# Crystals that contain gallium: density and mean nearest-neighbour distance

13 crystals that contain gallium listed. Their density and mean nearest-neighbour distance were calculated with PBE, run in SIESTA.

| crystal | structure | density (g/cm³) | mean nearest-neighbour distance (Å) |
|---|---|---|---|
| GaInTe3 | C2/m | 5.627 | 2.83 |
| VGaO4 | Cmmm | 4.960 | 1.90 |
| Ga4As3N | Cmmm | 6.051 | 2.42 |
| Al2GaBN4 | Pm | 4.043 | 1.75 |
| Al2Ga2Sb3As | Pm | 4.547 | 2.61 |
| GaAuSeS | I2_12_12_1 | 6.614 | 2.41 |
| GaCuF4 | Cmmm | 4.397 | 1.99 |
| Ga3BAs4 | P-43m | 5.031 | 2.30 |
| AlGa2As3 | P3m1 | 4.511 | 2.49 |
| AlGa2TlP4 | Pm | 4.476 | 2.42 |
| GaAl3As4 | P-43m | 3.917 | 2.49 |
| AlGa3SbP3 | R3m | 3.994 | 2.43 |
| GaInCu2Se4 | I-4 | 5.321 | 2.48 |

The density of GaAuSeS is the highest here, 6.614 g/cm³. That of GaAl3As4 is the lowest, 3.917 g/cm³. Checked mean nearest-neighbour distance against density. No clear relation in this set.

Similar mean nearest-neighbour distance, different density: Ga4As3N (2.42 Å, 6.051 g/cm³) and AlGa3SbP3 (2.43 Å, 3.994 g/cm³). Average density: 4.248 g/cm³ over the 6 crystals that contain aluminium, 5.429 g/cm³ over all others.

Some of these crystals exist only on paper. Whether all of them can be made is not shown by these calculations.